In a series of CP2K calculations with PBE, the net spin moment per atom and band gap were determined for 10 crystals of space group R3, and the table summarizes the outcome. The column giving the mean atomic mass is determined by the formula of each crystal rather than by the calculations.

```
crystal,net moment per atom (μB),band gap (eV),mean atomic mass (u)
Al3FeO6,0.50,1.013,23
CrFe3O6,0.20,0.478,32
Ti2MnZnO6,0.50,1.272,31
MnZnSn2O6,0.50,0.000,45
BaZrFe2O6,0.00,1.081,44
Co3RuSi3Ge,0.12,0.000,54
SrMnFeBiO6,0.80,0.383,50
LiNiP3O9,0.14,2.101,22
RbNiP3O9,0.14,2.015,27
ScMnBi2O6,0.40,0.000,61
```

- For the 4 crystals that contain manganese, the mean band gap is 0.414 eV, and for all other crystals in the table it is 1.115 eV.
- The mean atomic mass and the band gap broadly move in opposite directions, so that crystals whose mean atomic mass is higher usually have a smaller band gap.
- One pair that departs from this trend is Ti2MnZnO6 and Al3FeO6. Although the mean atomic mass of Ti2MnZnO6 is higher (31 u compared with 23 u), its band gap of 1.272 eV is larger than the 1.013 eV found for Al3FeO6.